Density of states near the Fermi level and maximum atomic spin moment of point defects in crystals that contain oxygen

Let me start with what is in the table: 13 point defects in crystals that contain oxygen and their density of states near the Fermi level and maximum atomic spin moment, each value from a SIESTA calculation with WC. These calculations start from structures relaxed earlier with another method, namely r2SCAN.

| crystal | crystal structure | defect | DOS within 0.4 eV of the Fermi level (states/eV per atom) | max. spin moment of an atom (μB) |
|---|---|---|---|---|
| LaNiO3 | R-3c | Sr-doped, cell of 40 atoms | 0.56 | 0.000 |
| CaRuPb2O6 | R-3 | Pb vacancy, cell of 29 atoms | 0.42 | 0.828 |
| TiVO4 | P-42_1m | Bi-doped, cell of 24 atoms | 0.28 | 0.909 |
| CoPtO2 | R-3m | 14.3% Ni | 0.38 | 1.011 |
| TiV3O8 | Cmmm | Cl-doped, cell of 24 atoms | 0.37 | 1.204 |
| SrRuO3 | Imma | N-doped, cell of 30 atoms | 0.46 | 1.285 |
| Ba2AlOsO6 | Fm-3m | La-doped, cell of 30 atoms | 0.33 | 1.462 |
| LiNiP2O7 | C2 | O vacancy (site 2 of 4), cell of 32 atoms | 0.31 | 1.675 |
| TaNb2VO8 | Cmm2 | O vacancy (site 2 of 4), cell of 23 atoms | 0.53 | 2.248 |
| RuO2 | P4_2/mnm | Mn-doped, cell of 24 atoms | 0.66 | 2.424 |
| Cr2NiO4 | spinel | Cr-on-Ni antisite, cell of 28 atoms | 0.54 | 3.123 |
| VO2 | Pnma | Fe-doped, cell of 24 atoms | 0.60 | 3.374 |
| Ba2NbFeO6 | P4/mmm | Cu interstitial, cell of 31 atoms | 0.23 | 3.590 |

Of all the crystals here, Mn-doped RuO2 gives the highest density of states near the Fermi level, 0.66 states/eV per atom, and the Cu interstitial in Ba2NbFeO6 the lowest density of states near the Fermi level, 0.23 states/eV per atom. Knowing the maximum atomic spin moment of one of these crystals wouldn't let us guess its density of states near the Fermi level with any confidence.